**A survey of oxygen interstitials by calculated density of states near the Fermi level and maximum shift of a host atom**

Calculations with PBEsol in VASP 6.6.1 supply the density of states near the Fermi level and maximum shift of a host atom of the 13 oxygen interstitials gathered in the following table.

| crystal | crystal structure | defect | DOS within 0.4 eV of the Fermi level (states/eV per atom) | max. shift of a host atom (Å) |
|---|---|---|---|---|
| Al3CuRu | I4mm | O interstitial, cell of 26 atoms | 0.28 | 0.545 |
| Hf5CN4 | R-3m | O interstitial, cell of 31 atoms | 0.22 | 0.310 |
| LaB6 | Pm-3m | O interstitial, cell of 29 atoms | 0.14 | 0.355 |
| ZrTiN2 | P-6m2 | O interstitial, cell of 37 atoms | 0.28 | 0.265 |
| Zr | fcc | O interstitial, cell of 28 atoms | 1.30 | 0.020 |
| ZnAl6Pd | Pmmm | O interstitial, cell of 33 atoms | 0.34 | 0.140 |
| SrGa2 | P6/mmm | O interstitial, cell of 25 atoms | 0.42 | 0.221 |
| Rb | bcc | O interstitial, cell of 33 atoms | 0.82 | 1.154 |
| ZrN | rock salt | O interstitial, cell of 33 atoms | 0.32 | 0.276 |
| YHg | CsCl type | O interstitial, cell of 33 atoms | 0.83 | 0.625 |
| Al2Cu | CdI2 type | O interstitial, cell of 28 atoms | 0.27 | 0.460 |
| Na6HgSb | P-6m2 | O interstitial, cell of 25 atoms | 0.33 | 0.273 |
| Ta2NbC3 | I4/mmm | O interstitial, cell of 31 atoms | 0.30 | 0.319 |

At the top of the range in density of states near the Fermi level stands the O interstitial in Zr with 1.30 states/eV per atom, while the O interstitial in LaB6, with 0.14 states/eV per atom, sits at the bottom. Here the maximum shift of a host atom and the density of states near the Fermi level appear to vary independently of each other.